### Survey of maximum shift of a host atom, gap between filled and empty levels, outward shift of the neighbours and defect formation energy in oxygen vacancies

For this screening we calculated the maximum shift of a host atom, gap between filled and empty levels, outward shift of the neighbours and defect formation energy of 14 oxygen vacancies using PBEsol as implemented in VASP 6.6.1, and the results are collected in the table.

| crystal | crystal structure | defect | max. shift of a host atom (Å) | gap between filled and empty levels (eV) | mean outward shift of neighbours (Å) | defect formation energy (eV) |
|---|---|---|---|---|---|---|
| SiGeO4 | Cmmm | O vacancy (next to 1 Ge and 2 Si), +2% biaxial strain in the (001) plane, cell of 23 atoms | 0.73 | 3.009 | −0.18 | 4.811 |
| MgZnO2 | P3m1 | O vacancy (next to 1 Mg and 3 Zn), −4.5% biaxial strain in the (0001) plane, cell of 35 atoms | 0.27 | 2.302 | −0.18 | 3.932 |
| Ta2Zn3O8 | C2/c | O vacancy (site 4 of 4), cell of 25 atoms | 0.56 | 1.839 | −0.15 | 5.104 |
| NaTaGeO5 | C2/c | O vacancy (next to 1 Ge and 1 Ta), cell of 31 atoms | 0.39 | 2.682 | −0.13 | 3.722 |
| MgSe2O5 | Pbcn | O vacancy (site 2 of 3), cell of 31 atoms | 0.17 | 1.645 | −0.12 | 2.668 |
| NaSr2ClO6 | Fm-3m | O vacancy, cell of 39 atoms | 0.13 | 1.037 | −0.09 | 1.381 |
| CrGaO3 | R3c | O vacancy, cell of 39 atoms | 0.38 | 0.568 | −0.09 | 4.840 |
| LiO | P-62m | O vacancy (site 1 of 2), cell of 35 atoms | 0.37 | 2.245 | −0.07 | −2.271 |
| Ga4SiSnO10 | Amm2 | O vacancy (site 4 of 6), cell of 47 atoms | 0.64 | 1.555 | −0.04 | 4.674 |
| MgZnCdO3 | Cmc2_1 | O vacancy (next to 1 Cd, 1 Mg and 2 Zn), cell of 23 atoms | 0.73 | 1.048 | −0.04 | 3.793 |
| MgZn4O5 | R-3m | O vacancy (site 1 of 3), cell of 39 atoms | 0.12 | 0.248 | −0.03 | 5.242 |
| Mg3Zn2O5 | C2/m | O vacancy (next to 5 Mg and 1 Zn), cell of 29 atoms | 0.47 | 2.196 | −0.02 | 6.026 |
| SnSiO4 | Pc | O vacancy (site 2 of 4), cell of 23 atoms | 0.61 | 2.976 | −0.02 | 3.308 |
| GeSnO4 | Pmn2_1 | O vacancy (next to 3 Ge), cell of 23 atoms | 0.16 | 0.287 | 0.00 | 4.540 |

There is no clear link between the gap between filled and empty levels and the defect formation energy in these results. The O vacancy in Mg3Zn2O5 stands out with the highest defect formation energy in the table (6.026 eV), and the O vacancy in LiO has the lowest defect formation energy (−2.271 eV). Defect energies are for neutral defects, with atoms exchanged with the pure elements.